**Results for crystals of three elements: calculated minimum direct gap and basal-plane lattice thermal conductivity at 300 K**

Listed below are the minimum direct gap and basal-plane lattice thermal conductivity at 300 K of 19 crystals of three elements, as obtained from calculations at the PBEsol level with VASP 6.6.1.

```
crystal   structure  minimum direct gap (eV)  basal-plane lattice thermal conductivity at 300 K (W/(m K))
MgHgSe2        P3m1                      0.3                                                         2.38
Zn2HgTe3      I-4m2                      0.4                                                         2.79
B3BiAs2        P3m1                      0.7                                                       195.41
B4Sb3As       I-42m                      0.7                                                       167.75
Al2BAs3       I-4m2                      0.8                                                        44.75
NaNbSe2    P6_3/mmc                      1.2                                                        11.19
Ga3InP4       P-4m2                      1.3                                                        48.40
Ga4AsP3       P-4m2                      1.4                                                        44.39
BaCa2As2      P-3m1                      1.4                                                         2.78
SrBi2O6       P-31m                      1.5                                                         6.00
MgZnSe2      P6_3mc                      1.6                                                        10.83
Mg3Cd2O5       R-3m                      1.7                                                         8.69
Sr2BrN         R-3m                      1.8                                                         3.77
Al2CO         I-42d                      2.2                                                        40.89
ZnBeSe2         R3m                      2.2                                                        24.40
Mg2NF      I4_1/amd                      2.3                                                        16.95
Sr2CaS3       P-3m1                      2.8                                                         7.69
Na2CO3     P6_3/mcm                      4.7                                                         2.88
LiBO2         I-42d                      7.3                                                        33.04
```

Taken across the table, minimum direct gap and basal-plane lattice thermal conductivity at 300 K vary without any evident pattern between them. Averaged over the 4 crystals that contain boron, the basal-plane lattice thermal conductivity at 300 K is 110.24 W/(m K). The remaining crystals average 15.60 W/(m K). B3BiAs2 shows the highest basal-plane lattice thermal conductivity at 300 K in the set, 195.41 W/(m K), while the lowest basal-plane lattice thermal conductivity at 300 K, 2.38 W/(m K), is found for MgHgSe2.